The degree of spin polarisation near the Fermi level and maximum atomic spin moment of crystals of three elements

We consider here 10 crystals of three elements, whose degree of spin polarisation near the Fermi level and maximum atomic spin moment were computed with r2SCAN in the unnamed code and are listed in the table that follows. All structures had been relaxed beforehand at the PBEsol level. The column giving the mean atomic mass is derived from the formula, not from the calculations.

```
crystal    structure  degree of spin polarisation (%)  max. spin moment of an atom (μB)  mean atomic mass (u)
VCrO3            R3c                              100                             2.201                    30
VMnB            Fmmm                               24                             1.318                    39
NbMnB2          Amm2                               20                             2.451                    42
CrCo3Si4          R3                               40                             1.072                    43
Al2Co6C       P4/mmm                               14                             1.595                    47
Sr2RhO4       I4/mmm                               86                             0.574                    49
Al2Co3Cu3       R-3m                               51                             1.660                    53
NaTiSe2         R-3m                               86                             0.811                    57
Co3PtSi4        Amm2                               45                             0.802                    61
NdCdPd         P-62m                               56                             3.397                   121
```

At 100 %, the degree of spin polarisation near the Fermi level of VCrO3 is the highest in the table, whereas that of Al2Co6C, at 14 %, is the lowest. One looks in vain here for a systematic link between the mean atomic mass and the degree of spin polarisation near the Fermi level.